Lattice parameter b, lattice parameter c and volume per atom of crystals of space group Ama2 that contain arsenic

The table holds calculated lattice parameter b, lattice parameter c and volume per atom for 13 crystals of space group Ama2 that contain arsenic. The method was PBEsol, and the program was VASP. The mean atomic mass was worked out from the formula. It is not a result of the calculations.

| crystal | b (Å) | c (Å) | mean atomic mass (u) | volume per atom (Å³) |
|---|---|---|---|---|
| Ga4As2PN | 7.5401 | 10.468 | 59 | 18.595 |
| MgGa2SiAs4 | 8.0341 | 11.553 | 61 | 23.189 |
| Zn2SiSnAs4 | 8.0669 | 11.431 | 72 | 23.338 |
| Al2Ga2SbAs2P | 8.1123 | 11.447 | 62 | 23.544 |
| Zn2GeSnAs4 | 8.1115 | 11.526 | 78 | 23.849 |
| ZnBePb2As4 | 8.1873 | 11.752 | 99 | 24.590 |
| ZnSnAs2 | 8.2698 | 11.703 | 83 | 25.059 |
| Zn2SnPbAs4 | 8.3275 | 11.854 | 95 | 25.654 |
| Cd2SiSnAs4 | 8.4524 | 11.588 | 84 | 25.939 |
| MgZnSn2As4 | 8.3816 | 11.952 | 78 | 26.340 |
| In2AsP | 8.4656 | 11.949 | 84 | 26.770 |
| MgGeSbAs | 8.6429 | 11.778 | 73 | 27.940 |
| Zn2SnPbSb2As2 | 8.6323 | 12.316 | 106 | 28.562 |

Zn2SnPbSb2As2 has the largest lattice parameter c in the table, 12.316 Å. The smallest lattice parameter c belongs to Ga4As2PN, with 10.468 Å. As a rule, the lattice parameter c is larger in the crystals whose volume per atom is larger. The rule is not strict. The trend has exceptions. One is Al2Ga2SbAs2P. Its volume per atom is 23.544 Å³, above the 23.189 Å³ of MgGa2SiAs4. But its lattice parameter c, 11.447 Å, is smaller than the 11.553 Å of MgGa2SiAs4. The tendency fails for Cd2SiSnAs4 and ZnBePb2As4 too. For Cd2SiSnAs4, the volume per atom is 25.939 Å³. For ZnBePb2As4, it is 24.590 Å³. So Cd2SiSnAs4 has the larger volume per atom. But the lattice parameter c of Cd2SiSnAs4 is 11.588 Å, and that of ZnBePb2As4 is 11.752 Å. The lattice parameter c of Cd2SiSnAs4 is therefore smaller. The mean lattice parameter c is 11.156 Å for the 3 crystals that contain gallium. For the others it is 11.785 Å.